Results for point defects in crystals that contain tungsten: density of states near the Fermi level and outward shift of the neighbours

The table below contains 11 point defects in crystals that contain tungsten, together with their density of states near the Fermi level and outward shift of the neighbours as calculated in VASP with PBEsol.

| crystal | crystal structure | defect | DOS within 0.4 eV of the Fermi level (states/eV per atom) | mean outward shift of neighbours (Å) |
|---|---|---|---|---|
| TaW2C3 | P-6m2 | W vacancy, cell of 23 atoms | 0.390 | 0.110 |
| NbW4 | I4/mmm | W-on-Nb antisite, cell of 25 atoms | 0.413 | -0.015 |
| W2MoSi6 | Fmmm | Si-on-W antisite, cell of 27 atoms | 0.233 | 0.029 |
| TiIr2WO8 | Cmm2 | O vacancy (site 2 of 4), cell of 23 atoms | 0.172 | -0.341 |
| Ti2NbCo8W | Pmm2 | Ti vacancy (next to 12 Co, 2 Ti and 2 W), cell of 23 atoms | 1.451 | -0.039 |
| Re3WB8 | Imm2 | B vacancy (site 4 of 4), cell of 23 atoms | 0.325 | 0.041 |
| TiWO4 | P-42_1m | Ti-on-W antisite, cell of 24 atoms | 0.431 | 0.014 |
| ReW2O9 | Cmmm | Re-on-W antisite, cell of 24 atoms | 0.267 | -0.018 |
| Ir2RuWO8 | Cmm2 | Ir vacancy (site 2 of 2), cell of 23 atoms | 0.456 | 0.158 |
| WMoN2 | P-6m2 | Mo vacancy, cell of 31 atoms | 0.478 | 0.016 |
| HfWO4 | P4/mmm | Hf-on-W antisite, cell of 24 atoms | 0.497 | 0.034 |

Knowing the density of states near the Fermi level of a crystal in this table gives no clear indication of its outward shift of the neighbours. Of all crystals listed, the Ir vacancy in Ir2RuWO8 has the largest outward shift of the neighbours (0.158 Å), while the O vacancy in TiIr2WO8 has the smallest (-0.341 Å). Separating the 3 crystals that contain titanium from the rest gives a mean outward shift of the neighbours of -0.122 Å for the former and 0.044 Å for the latter.